The table lists the Fermi velocity and density of states near the Fermi level of 9 crystals of space group P4/mmm, as calculated with PBE in CP2K. All calculations use crystal structures that had previously been relaxed with r2SCAN. Unlike the other columns, the mean atomic mass is not calculated but taken from the formula.

```
crystal  mean atomic mass (u)  mean Fermi velocity (×10⁵ m/s)  DOS within 0.2 eV of the Fermi level (states/eV per atom)
In2CuIr                 121.4                             4.3                                                       0.54
HfGa2Ag                 106.5                             7.3                                                       0.32
ZrTaGe2                 104.4                             4.6                                                       0.52
Ga2CuIr                  98.8                             4.4                                                       0.37
ZrTaSi2                  82.1                             4.6                                                       0.53
Al2CuIr                  77.4                             7.0                                                       0.27
TaNbC2                   74.5                             8.6                                                       0.34
ZrTaC2                   74.0                             7.6                                                       0.28
ZrTaB2                   73.4                             7.6                                                       0.32
```

Of all crystals listed, TaNbC2 has the highest Fermi velocity (8.6 ×10⁵ m/s), while In2CuIr has the lowest (4.3 ×10⁵ m/s). As a general tendency, the mean atomic mass is lower where the Fermi velocity is higher.

One exception concerns HfGa2Ag and ZrTaSi2. The Fermi velocity is higher for HfGa2Ag (7.3 ×10⁵ m/s) than for ZrTaSi2 (4.6 ×10⁵ m/s), while the mean atomic mass of HfGa2Ag, at 106.5 u, is higher than that of ZrTaSi2, at 82.1 u. Among the crystals listed, 3 contain iridium. Their mean Fermi velocity is 5.2 ×10⁵ m/s, compared with 6.7 ×10⁵ m/s for the rest.